The table below lists the lattice parameter c and mean nearest-neighbour distance of 8 crystals of space group P4_2/mmc, all calculated with SCAN in VASP 6.6.1.

| crystal | c (Å) | mean nearest-neighbour distance (Å) |
|---|---|---|
| SnS | 7.8482 | 2.68 |
| PtTe | 6.6900 | 2.58 |
| PdSe | 6.4138 | 2.44 |
| PtSe | 6.3551 | 2.41 |
| PdS | 6.1240 | 2.32 |
| PtS | 6.0472 | 2.30 |
| CrO | 5.3587 | 1.99 |
| PdO | 5.3459 | 2.03 |

The lattice parameter c spans from 5.3459 Å for PdO up to 7.8482 Å for SnS. On the whole, mean nearest-neighbour distance and lattice parameter c rise together here: a larger mean nearest-neighbour distance usually comes with a larger lattice parameter c. One exception is PdO. Its mean nearest-neighbour distance is larger than that of CrO (2.03 Å against 1.99 Å), yet its lattice parameter c is smaller (5.3459 Å against 5.3587 Å). In the series PtS 6.0472 Å, PtSe 6.3551 Å, PtTe 6.6900 Å, only one element changes, moving down its group, and the lattice parameter c rises at each step.